**Lattice parameters c of crystals of space group P-3m1 that contain carbon**

We calculated the lattice parameters c of 6 crystals of space group P-3m1 that contain carbon with rVV10, using VASP 6.6.1. The results are shown in the table below. The mean atomic mass is given for reference. It follows from the formula and is not something the calculations produce.

<table>
<tr><th>crystal</th><th>c (Å)</th><th>mean atomic mass (u)</th></tr>
<tr><td>Ti2CCl2</td><td>8.6177</td><td>35.7</td></tr>
<tr><td>Sc2CCl2</td><td>8.8518</td><td>34.6</td></tr>
<tr><td>InHgB2C2</td><td>11.5122</td><td>60.2</td></tr>
<tr><td>Ga2CCl2</td><td>8.6600</td><td>44.5</td></tr>
<tr><td>LiHgB2C2</td><td>9.7508</td><td>42.2</td></tr>
<tr><td>NaHgB2C2</td><td>10.4060</td><td>44.9</td></tr>
</table>

The lattice parameter c spans a range from 8.6177 Å for Ti2CCl2 up to 11.5122 Å for InHgB2C2. These are the smallest and largest values in the table. The lattice parameter c and the mean atomic mass tend to go together here. In most cases, a crystal whose lattice parameter c is larger also has a mean atomic mass that is higher, although there can be exceptions. One exception is given by Sc2CCl2 and Ti2CCl2, with values of lattice parameter c of 8.8518 Å and 8.6177 Å and values of mean atomic mass of 34.6 u and 35.7 u. Here the crystal with the larger lattice parameter c, Sc2CCl2, has the lower mean atomic mass. On average, the lattice parameter c is 8.7098 Å for the 3 crystals that contain chlorine and 10.5563 Å for all the others.